For 16 crystals that contain iodine we give the mean nearest-neighbour distance, formation energy and density. All values were computed with PET-OMat-S using UPET.

| crystal | mean nearest-neighbour distance (Å) | formation energy (eV/atom) | density (g/cm³) |
|---|---|---|---|
| Zn2AsI (P3m1) | 2.61 | −0.1977 | 5.6 |
| Li2IBr (P4/mmm) | 2.88 | −1.4548 | 3.8 |
| Rb2Sn2I3Cl3 (Pmmm) | 3.13 | −1.2671 | 3.5 |
| Cu2IBr (R3m) | 2.52 | −0.2884 | 5.4 |
| RbNaSn2I6 (P4/mmm) | 3.38 | −0.8859 | 3.8 |
| CsGeI3 (R3m) | 3.08 | −0.9700 | 4.2 |
| Li2LuInI6 (Fm-3m) | 3.29 | −0.9311 | 3.6 |
| NaGeI3 (P2_1/m) | 2.86 | −0.7802 | 3.8 |
| Fe2PI (R-3m) | 2.41 | −0.0085 | 6.9 |
| Na4SrSe2I2 (P4/mmm) | 2.96 | −1.2876 | 3.0 |
| Cd2AsI (P-6m2) | 2.95 | −0.1667 | 6.3 |
| Cs2LiSbI5Br (Pm) | 3.08 | −1.1445 | 4.0 |
| Sc2Ni2I3N3 (P-6m2) | 2.30 | −0.0187 | 5.5 |
| Ba2CuI2Cl4 (I4/mmm) | 2.69 | −1.7304 | 3.9 |
| Li2ScInI6 (Fm-3m) | 3.22 | −0.8905 | 3.3 |
| Li2CuI3 (P-3m1) | 2.93 | −0.8550 | 4.9 |

The density and the formation energy tend to rise together. Compare Ba2CuI2Cl4 with Li2ScInI6: the density is 3.9 g/cm³ and 3.3 g/cm³ respectively, so Ba2CuI2Cl4 has the higher density, yet its formation energy is lower (−1.7304 eV/atom against −0.8905 eV/atom).

Likewise, CsGeI3 and NaGeI3 do not follow the pattern. CsGeI3 has the higher density, 4.2 g/cm³ against 3.8 g/cm³. Its formation energy, however, is lower than the one obtained for NaGeI3: −0.9700 eV/atom compared with −0.7802 eV/atom. The extremes of formation energy are Fe2PI with −0.0085 eV/atom and Ba2CuI2Cl4 with −1.7304 eV/atom.